### Change in volume per atom, density of states near the Fermi level and distance to the site's neighbours computed for point defects in crystals that contain tungsten

Listed below are the change in volume per atom, density of states near the Fermi level and distance to the site's neighbours of 11 point defects in crystals that contain tungsten. All values were calculated with PBE using VASP 6.6.1.

| crystal | crystal structure | defect | change in volume (%) | DOS within 0.4 eV of the Fermi level (states/eV per atom) | mean distance to neighbours (Å) |
|---|---|---|---|---|---|
| W | bcc | Mo-doped, cell of 32 atoms | -0.06 | 0.47 | 2.755 |
| Nb3W | Fm-3m | Mo-doped, cell of 32 atoms | -0.06 | 1.04 | 2.825 |
| WMoSi3Ge | P4mm | Ga-doped, cell of 24 atoms | 0.02 | 0.20 | 2.688 |
| ZrHfW4 | F-43m | Nb-doped, cell of 24 atoms | 0.42 | 0.52 | 2.724 |
| WMoN2 | P6_3/mmc | Ta-doped, cell of 32 atoms | 0.44 | 0.37 | 2.243 |
| Ti4WC5 | R-3m | 8.33% Nb | 0.70 | 0.28 | 2.196 |
| W5Mo2 | I4/mmm | 25% Nb | 0.87 | 0.48 | 2.771 |
| TaW2MoP4 | Pmm2 | 25% Nb | 1.05 | 0.42 | 2.513 |
| WN | WC type | O-doped, +1.2% biaxial strain in the (0001) plane, cell of 36 atoms | 1.51 | 0.47 | 2.349 |
| WSiC2 | R3m | 14.3% Ga | 1.57 | 0.38 | 2.073 |
| WB2 | P6_3/mmc | Cl-doped, cell of 48 atoms | 4.44 | 0.29 | 2.284 |

- Mo-doped Nb3W has the largest distance to the site's neighbours of the table, 2.825 Å, and WSiC2 with 14.3% Ga the smallest, 2.073 Å.
- The density of states near the Fermi level mostly increases along with the distance to the site's neighbours.
- Ga-doped WMoSi3Ge does not follow this tendency. Compared with WSiC2 with 14.3% Ga, it has the larger distance to the site's neighbours (2.688 Å against 2.073 Å), but the lower density of states near the Fermi level (0.20 states/eV per atom against 0.38 states/eV per atom).